**Ionisation energy and minimum direct gap for a set of films with (100) faces**

This table summarizes ionisation energy and minimum direct gap of 12 films with (100) faces, as computed at the PBE+D3(BJ) level with SIESTA 5.4.2. Crystal structures were relaxed beforehand with PBEsol.

```
crystal	crystal structure	film	ionisation energy (eV)	minimum direct gap (eV)
GeO2(100)	rutile	11.1 Å	8.174	1.92
GeSnO4(100)	Cmmm	6.5 Å	7.995	1.12
BaLa2Cl8(100)	C2/m	4.2 Å	7.047	3.80
SiGeN2O(100)	P2_1	14.4 Å	6.736	3.10
RbGeCl3(100)	P2_1/m	5.5 Å	6.216	3.98
MgZn3S4(100)	Pmn2_1	7.7 Å	6.102	3.24
MgCd4Se5(100)	I-4m2	6.4 Å	5.529	1.82
Al5As2P3(100)	Imm2	5.9 Å	5.297	0.48
Al2GaAs3(100)	I-4m2	6.0 Å	5.118	0.61
AlGa2As3(100)	Imm2	10.1 Å	4.990	1.31
AlIn2Sb3(100)	I-4m2	4.5 Å	4.704	1.17
Cs3I2Br(100)	Cmmm	15.7 Å	4.546	3.66
```

Ionisation energies range from 4.546 eV for Cs3I2Br(100) to 8.174 eV for GeO2(100). No clear relation between minimum direct gap and ionisation energy is apparent in this table. On average, ionisation energy is 7.635 eV for the 3 crystals that contain oxygen and 5.505 eV for the rest.